## Survey of minimum direct gap and electron affinity in films with (11-20) faces that contain arsenic

Here are 15 films with (11-20) faces that contain arsenic with their minimum direct gap and electron affinity. Every value was computed with HSE06, and the runs were done in VASP 6.6.1. All calculations start from structures relaxed earlier with PBE.

```
crystal            crystal structure    film  minimum direct gap (eV)  electron affinity (eV)
GaIn2SbAs2(11-20)               P3m1   4.4 Å                     2.18                     3.5
Al5As4P(11-20)                   R3m   6.0 Å                     0.98                     4.9
Ga2SbAs(11-20)                  P3m1   6.3 Å                     1.60                     4.3
Al3AsP2(11-20)                  P3m1   9.9 Å                     1.76                     4.4
AlAs(11-20)                 wurtzite  10.1 Å                     2.48                     3.7
AlBSbAs(11-20)                   R3m   3.9 Å                     2.01                     3.8
GaAlAs2(11-20)                   R3m   4.1 Å                     2.58                     3.4
In2SbAs(11-20)                  P3m1   6.8 Å                     1.58                     4.0
Al2BAs3(11-20)                  P3m1   3.8 Å                     2.32                     3.6
AlIn4As2P3(11-20)                R3m   8.4 Å                     1.89                     3.7
AlIn2SbAs2(11-20)               P3m1   4.4 Å                     2.24                     3.4
AlGaInAs3(11-20)                P3m1   6.2 Å                     1.29                     4.5
GaInAs2(11-20)                  P3m1   8.4 Å                     1.75                     3.7
Mg2AsI(11-20)                    R3m   4.4 Å                     2.85                     3.1
BeSnAs2(11-20)                   R3m   4.0 Å                     1.77                     4.2
```

There is a general tendency for a larger minimum direct gap to come with a smaller electron affinity, with some exceptions. An exception to this trend shows up with Al3AsP2(11-20) and In2SbAs(11-20). Although Al3AsP2(11-20) has the larger minimum direct gap of the two (1.76 eV against 1.58 eV), its electron affinity is larger, at 4.4 eV against 4.0 eV. We also see an exception in AlAs(11-20) compared with GaIn2SbAs2(11-20). At 2.48 eV, AlAs(11-20) has a larger minimum direct gap than GaIn2SbAs2(11-20) (2.18 eV), but a larger electron affinity (3.7 eV against 3.5 eV).